# Calculated mean nearest-neighbour distance, effective electron mass and formation energy of crystals of three elements

The table collects PBEsol results from Quantum ESPRESSO for the mean nearest-neighbour distance, effective electron mass and formation energy of 14 crystals of three elements.

| crystal | structure | mean nearest-neighbour distance (Å) | electron mass (mₑ) | formation energy (eV/atom) |
|---|---|---|---|---|
| Zn4TeSe3 | P3m1 | 2.46 | 0.087 | -0.570 |
| Mg3CdSe4 | P-43m | 2.58 | 0.160 | -1.046 |
| InAlN2 | Pmc2_1 | 1.96 | 0.172 | -0.737 |
| Al3Sb2P | I-4m2 | 2.54 | 0.180 | -0.215 |
| GaInO3 | R3c | 1.98 | 0.185 | -1.779 |
| InAsO4 | I4_1/a | 1.80 | 0.198 | -1.423 |
| ZrSnO3 | cubic perovskite | 2.23 | 0.242 | -2.394 |
| GaB2P3 | Imm2 | 2.03 | 0.317 | -0.289 |
| CsLi2Cl3 | Cmcm | 2.51 | 0.432 | -1.921 |
| RbMnF3 | cubic perovskite | 2.28 | 0.466 | -2.549 |
| K2SiO3 | Cmc2_1 | 1.97 | 0.476 | -2.376 |
| NaLi3O2 | Pn-3m | 2.13 | 0.536 | -1.579 |
| Sc3InO6 | R3 | 2.06 | 0.579 | -3.123 |
| YTaO4 | I4_1/amd | 1.92 | 0.597 | -3.206 |

The data show a broad trend in which the formation energy is lower where the effective electron mass is larger. NaLi3O2 departs from this trend: its effective electron mass is larger than that of ZrSnO3 (0.536 mₑ against 0.242 mₑ), yet its formation energy is higher (-1.579 eV/atom against -2.394 eV/atom). GaB2P3 also departs from the trend. It has the larger effective electron mass (0.317 mₑ against 0.160 mₑ for Mg3CdSe4), yet its formation energy is higher (-0.289 eV/atom against -1.046 eV/atom). The effective electron mass ranges from 0.087 mₑ for Zn4TeSe3 to 0.597 mₑ for YTaO4.